Computed minimum direct gaps of crystals of four elements

We calculated minimum direct gaps for 7 crystals of four elements. The method was HLE16 and the program was VASP. The results are collected in the table below. The atomic positions and cell shapes had already been relaxed with HSE06. The present calculations start from those structures. The mean atomic mass is not a calculated result. It follows directly from the formula of each crystal.

| crystal | structure | minimum direct gap (eV) | mean atomic mass (u) |
|---|---|---|---|
| CdCu2SiTe4 | I-42m | 1.04 | 97 |
| GaBAsP | Pmm2 | 1.11 | 47 |
| LaAlAu2O4 | C2/m | 1.58 | 78 |
| BaTi2PbO6 | Pmm2 | 2.26 | 54 |
| BaSrTi2O6 | Pmm2 | 2.34 | 42 |
| HfZn2SnO6 | R3 | 3.79 | 52 |
| Li6PIO5 | F-43m | 6.69 | 22 |

The largest minimum direct gap in this set belongs to Li6PIO5, and the smallest minimum direct gap belongs to CdCu2SiTe4. Their values are 6.69 eV and 1.04 eV. On the whole, a larger minimum direct gap goes with a lower mean atomic mass in this table. A few crystals may not follow this. Not every pair fits. Compare BaTi2PbO6 (minimum direct gap 2.26 eV, mean atomic mass 54 u) with GaBAsP (minimum direct gap 1.11 eV, mean atomic mass 47 u). The minimum direct gap is larger for BaTi2PbO6, and yet the mean atomic mass is higher.